**Table of volume per atom and density for crystals of space group Fmmm**

The unnamed code was used with PBE to calculate volume per atom and density. The calculations cover 16 crystals of space group Fmmm. The table below gives the results. The mean atomic mass is not a calculated result. It follows directly from the chemical formula.

```
crystal  mean atomic mass (u)  volume per atom (Å³)  density (g/cm³)
Na                       23.0                 37.83             1.01
Ca                       40.1                 43.12             1.54
Be                        9.0                  7.88             1.90
Al3Si2B                  24.7                 18.84             2.17
Al                       27.0                 17.01             2.63
MgZr2O3                  42.5                 19.29             3.65
Y                        88.9                 33.62             4.39
V                        50.9                 13.90             6.09
Zr                       91.2                 23.58             6.42
In                      114.8                 28.80             6.62
Ti4Ta                    74.5                 17.51             7.06
Fe                       55.8                 11.34             8.18
Cu                       63.5                 12.57             8.39
Co                       58.9                 11.63             8.42
Nb                       92.9                 18.13             8.51
Ti2W3                   129.5                 16.46            13.05
```

Sorting by mean atomic mass gives a rough picture of the density. Crystals with a higher mean atomic mass mostly also have a higher density. Y and Fe are an example of an exception. Although the mean atomic mass of Y is higher, at 88.9 u against 55.8 u, its density is lower, at 4.39 g/cm³ against 8.18 g/cm³. Density is mean atomic mass over volume per atom. Y has the heavier atoms, so its lower density comes from its volume. Each atom of Y occupies 33.62 Å³ on average, and each atom of Fe occupies 11.34 Å³.

Calculations with PBE usually overestimate volumes slightly. The corresponding densities are slightly lower than measured.